For 7 crystals that contain oxygen we calculated the band gaps with PBE in GPAW, and the table collects the results. These calculations use structures that were relaxed with a different method, r2SCAN. The mean atomic mass is just the formula's atomic masses averaged, so it is not an output of the calculations.

| crystal | mean atomic mass (u) | band gap (eV) |
|---|---|---|
| Ba2NbAlO6 (P4/mmm) | 49 | 0.357 |
| CaTiO3 (cubic perovskite) | 27 | 1.937 |
| TaAlO4 (Cmmm) | 45 | 1.900 |
| MgO (rock salt) | 20 | 4.888 |
| VAg3O4 (C2/c) | 55 | 0.876 |
| Al2SiO5 (P-1) | 20 | 5.817 |
| TiGe3O8 (C2/m) | 33 | 1.747 |

The mean atomic mass and the band gap mostly pull in opposite directions here. Where the mean atomic mass is higher, the band gap is usually smaller. One pair that breaks the pattern is TaAlO4 and TiGe3O8. The mean atomic mass of TaAlO4 is 45 u and that of TiGe3O8 is 33 u, yet the band gap of TaAlO4, 1.900 eV, is larger than the 1.747 eV of TiGe3O8.